# Maximum zone-centre phonon frequency without LO shift and static permittivity of crystals that contain nitrogen

Here are the maximum zone-centre phonon frequency without LO shift and static permittivity for 9 crystals that contain nitrogen. All values were calculated with r2SCAN, using the unnamed code.

```
crystal            max. phonon at Γ, no LO shift (cm⁻¹)  static relative permittivity
AgPN2 (I-42d)                                    1099.2                            11
Mg2SiGeN4 (I-4)                                   827.0                             9
Al5Ga3N8 (Pm)                                     810.5                             9
Sc3Al5N8 (Pm)                                     782.9                            10
AlCdNO (Pmc2_1)                                   741.4                            10
HfZnGa2N4 (I-42m)                                 741.3                            11
ScInN2 (Cm)                                       637.4                            12
Sc3In2N5 (Immm)                                   614.4                            43
AlN (rock salt)                                   466.7                            18
```

The maximum zone-centre phonon frequency without LO shift ranges from 466.7 cm⁻¹ for AlN to 1099.2 cm⁻¹ for AgPN2. Crystals with a higher maximum zone-centre phonon frequency without LO shift mostly have a lower static permittivity. Compare AgPN2 and Al5Ga3N8: the maximum zone-centre phonon frequency without LO shift is higher for AgPN2 (1099.2 cm⁻¹, against 810.5 cm⁻¹), but the static permittivity is higher (11, against 9).